The table lists net spin moment per atom and density of states near the Fermi level for 6 sheets that contain vanadium. All values are calculated with PBE in CP2K.

```
crystal   net moment per atom (μB)  DOS within 0.2 eV of the Fermi level (states/eV per atom)
HfVS4                         0.17                                                        0.4
VSe2                          0.33                                                        0.4
VO2                           0.23                                                        0.5
VTeS                          0.26                                                        0.5
VW2SeS5                       0.07                                                        0.3
VW2Se3S3                      0.08                                                        0.3
```

On the whole, the larger the net spin moment per atom, the higher the density of states near the Fermi level. An exception is VSe2: its net spin moment per atom is larger than that of VO2 (0.33 μB against 0.23 μB), yet its density of states near the Fermi level is lower (0.4 states/eV per atom against 0.5 states/eV per atom). The largest net spin moment per atom belongs to VSe2 at 0.33 μB, the smallest net spin moment per atom to VW2SeS5 at 0.07 μB.